**Computed lattice parameter c and formation energy of crystals of space group P-31m that contain oxygen**

Using SIESTA 5.4.2 with WC, we calculated the lattice parameter c and formation energy of 8 crystals of space group P-31m that contain oxygen. Here are the numbers.

```
crystal   c (Å)  formation energy (eV/atom)
Hf6O     5.0729                       -0.85
Mo6O     4.6374                       -0.09
Mn6O     3.9414                       -0.25
PtAs2O6  4.4405                       -0.83
SrSb2O6  5.3349                       -1.91
Ti6O     4.7023                       -0.89
NiAs2O6  4.3645                       -1.08
Sn6O     5.3222                       -0.18
```

We see no clear link between the formation energy and the lattice parameter c for these crystals. The largest lattice parameter c in the table belongs to SrSb2O6 (5.3349 Å), and the smallest to Mn6O (3.9414 Å).